## Crystals that contain phosphorus: band gap and volume per atom

Here we have 7 crystals that contain phosphorus, and the table gives their band gap and volume per atom as we calculate them with WC in SIESTA 5.4.2. The mean atomic mass in the table doesn't come from the calculations. We get it straight from the formula.

| crystal | band gap (eV) | volume per atom (Å³) | mean atomic mass (u) |
|---|---|---|---|
| Ga2SbP (P3m1) | 0.000 | 24.7 | 73.0 |
| In2PN (P3m1) | 0.000 | 20.6 | 68.7 |
| Al2Ga3InAs5P (Cm) | 0.592 | 23.6 | 65.3 |
| Li2HfCoP2 (P-4m2) | 0.000 | 15.8 | 52.2 |
| Al3SbAsP (Imm2) | 1.049 | 24.3 | 51.4 |
| LiBeP (P4/nmm) | 1.151 | 12.9 | 15.6 |
| B6P (R-3m) | 2.361 | 8.9 | 13.7 |

With 52.2 u for Li2HfCoP2 and 51.4 u for Al3SbAsP, the mean atomic mass barely differs, yet we get 0.000 eV and 1.049 eV for the band gap. The table shows a clear tendency. Crystals whose mean atomic mass is higher mostly have a band gap that is smaller. Al2Ga3InAs5P breaks this: its mean atomic mass is 65.3 u against 52.2 u for Li2HfCoP2, so it has the higher mean atomic mass, yet its band gap of 0.592 eV is larger than the 0.000 eV of Li2HfCoP2.

Whether all of these crystals can be made is something these calculations do not show. A few exist only on paper.